Below are 12 point defects in crystals that contain zirconium. The columns give their gap between filled and empty levels and defect formation energy. These values come from PBE+D3(BJ) calculations in GPAW.

| crystal | crystal structure | defect | gap between filled and empty levels (eV) | defect formation energy (eV) |
|---|---|---|---|---|
| ZrSnSe2S2 | P3m1 | S vacancy (next to 3 Sn), cell of 23 atoms | 0.299 | 1.8 |
| ZrNCl | R-3m | H interstitial, cell of 25 atoms | 0.000 | 1.3 |
| ZrHfSe4 | P-3m1 | H interstitial, cell of 25 atoms | 0.000 | 0.9 |
| ZrHfSeS3 | P3m1 | Li interstitial, cell of 25 atoms | 0.000 | −1.9 |
| Zr2Hf2Se7S | Pm | S-on-Hf antisite (next to 6 Se), cell of 24 atoms | 0.523 | 5.2 |
| ZrHfSe3S | P3m1 | Se-on-S antisite, cell of 24 atoms | 0.159 | 0.5 |
| ZrSe2 | CdI2 type | Se vacancy, cell of 26 atoms | 0.000 | 1.0 |
| ZrHf3Se8 | C2/m | Zr interstitial, cell of 25 atoms | 0.000 | −1.6 |
| ZrTi2S6 | P-3m1 | Zr-on-Ti antisite, cell of 36 atoms | 0.000 | −0.7 |
| ZrHfS4 | P-3m1 | O interstitial, +1.5% biaxial strain in the (0001) plane, cell of 25 atoms | 0.822 | −1.3 |
| ZrTiS4 | P-3m1 | Zr-on-Ti antisite, cell of 24 atoms | 0.086 | −0.9 |
| ZrHf3S8 | P-3m1 | H interstitial, cell of 37 atoms | 0.000 | 0.8 |

The highest defect formation energy belongs to the S-on-Hf antisite in Zr2Hf2Se7S, with 5.2 eV. The lowest belongs to the Li interstitial in ZrHfSeS3, with −1.9 eV. In this table, the defect formation energy and the gap between filled and empty levels show no clear relation.

The defect energies use the pure elements as the source and sink of atoms. The defects are neutral.